**Computed volume per atom and density in crystals of two elements**

The following 13 crystals of two elements are listed with their volume per atom and density, as calculated with PBE in the unnamed program. Mean atomic masses are given for reference. They follow from the chemical formulas and are not results of the calculations.

| crystal | structure | mean atomic mass (u) | volume per atom (Å³) | density (g/cm³) |
|---|---|---|---|---|
| NaC3 | Cmcm | 14.76 | 12.4 | 2.0 |
| BeS | P4_32_12 | 20.54 | 16.9 | 2.0 |
| CdS | P6/mmm | 72.23 | 33.5 | 3.6 |
| TiSn5 | P4/mmm | 106.90 | 49.3 | 3.6 |
| Na2Pd | CdI2 type | 50.80 | 22.5 | 3.7 |
| Se3S2 | R-3m | 60.21 | 20.5 | 4.9 |
| SrO | R3m | 51.81 | 17.5 | 4.9 |
| GaAs2 | fluorite | 73.19 | 21.5 | 5.7 |
| ZrO2 | Pca2_1 | 41.07 | 11.6 | 5.9 |
| TaF4 | Im-3m | 51.39 | 11.3 | 7.5 |
| Hg3H2 | P-1 | 120.76 | 26.1 | 7.7 |
| Hf5H2 | P-3m1 | 127.78 | 17.0 | 12.5 |
| Ta4O | Im-3m | 147.96 | 17.0 | 14.4 |

There is a tendency for a higher density to go with a higher mean atomic mass. One counterexample is ZrO2, whose density of 5.9 g/cm³ is higher than that of TiSn5 (3.6 g/cm³), although its mean atomic mass, 41.07 u, is lower than the 106.90 u of TiSn5. Each atom of TiSn5 occupies 49.3 Å³ on average, while in ZrO2 the figure is 11.6 Å³. Because density is the mean atomic mass divided by the volume per atom, this makes TiSn5 the less dense of the two, even though its atoms are heavier. Likewise, the mean atomic mass of TaF4 is lower than that of CdS (51.39 u and 72.23 u), even though TaF4 has a higher density (7.5 g/cm³ and 3.6 g/cm³). Despite heavier atoms, CdS has the lower density, since they take up more space (33.5 Å³ per atom against 11.3 Å³ for TaF4). With density defined as mean atomic mass over volume per atom, the volume difference settles the comparison.